**Results for point defects in crystals that contain strontium: distance to the site's neighbours and change in volume per atom**

Below are 16 point defects in crystals that contain strontium. Their distance to the site's neighbours and change in volume per atom come from MACE-MPA-0 calculations run in MACE 0.3.16.

```
crystal     crystal structure                                                                defect  mean distance to neighbours (Å)  change in volume (%)
Sr2MgSO6                Fm-3m                                            Cu-doped, cell of 40 atoms                           2.1454                   0.8
Sr2N                     R-3m                                                               8.33% B                           2.7763                   2.0
Sr4Bi3                  I-43d                                                              16.7% In                           3.6521                   0.3
BaSr3Cu2O6                 C2                                                                25% Li                           2.1033                   0.0
Sr6HfO8                 Fm-3m                                                              6.25% Br                           2.8202                   6.7
SrAg4Sb2                 R-3m                                                                25% Cd                           3.2411                   3.7
SrCuP                P6_3/mmc                                            Sn-doped, cell of 24 atoms                           2.5967                   4.0
SrAuSi3                  I4mm  Pd-doped, +0.75% biaxial strain in the (001) plane, cell of 45 atoms                           2.4684                  -0.1
Sr2TaAlO6               Fm-3m                                             S-doped, cell of 40 atoms                           2.2450                   3.4
SrCl2                fluorite                                                              12.5% Se                           3.0939                   2.8
Sr2CuTeO6                I4/m                                                               8.33% N                           1.9595                  -0.4
BaSr                CsCl type                                            Eu-doped, cell of 32 atoms                           4.1665                  -0.7
Sr2ZrTiO6                I4/m                                            Ca-doped, cell of 30 atoms                           2.8452                  -0.9
BaSrTi2O6                Amm2                                                               8.33% F                           2.1409                   0.7
SrCuSb               P6_3/mmc                                                              12.5% Lu                           3.3163                  -3.2
Sr2ZrSnO6                I4/m                                            La-doped, cell of 30 atoms                           2.6933                   0.2
```

In this table the change in volume per atom and the distance to the site's neighbours show no clear relation. The largest change in volume per atom in the set belongs to Sr6HfO8 with 6.25% Br at 6.7 %, the smallest to SrCuSb with 12.5% Lu at -3.2 %.